The table lists the band gaps of 9 crystals of space group Amm2 that contain phosphorus, calculated with PBE in FLEUR MaX-R8.1. A relaxation with PBEsol precedes these calculations and supplies the crystal structures. The mean atomic mass in the table follows from the formula and is not a calculated result.

| crystal | mean atomic mass (u) | band gap (eV) |
|---|---|---|
| Ta3W3B2P2 | 118 | 0.00 |
| W3Mo3B2P2 | 92 | 0.00 |
| GaIn3Sb2P2 | 90 | 0.00 |
| GaIn3P4 | 67 | 0.63 |
| Al2In2SbP3 | 62 | 0.59 |
| Ba2Na3SrP3 | 58 | 1.07 |
| BaNa3Sr2P3 | 53 | 1.26 |
| Mn2FeCo3P3 | 48 | 0.00 |
| Al4As3P | 45 | 1.31 |

Where the band gap is larger, the mean atomic mass is mostly lower. The tendency does not hold between GaIn3P4 and Mn2FeCo3P3: the band gap is 0.63 eV for GaIn3P4 and 0.00 eV for Mn2FeCo3P3, but the mean atomic mass is 67 u for GaIn3P4 and 48 u for Mn2FeCo3P3, so GaIn3P4 has the higher mean atomic mass.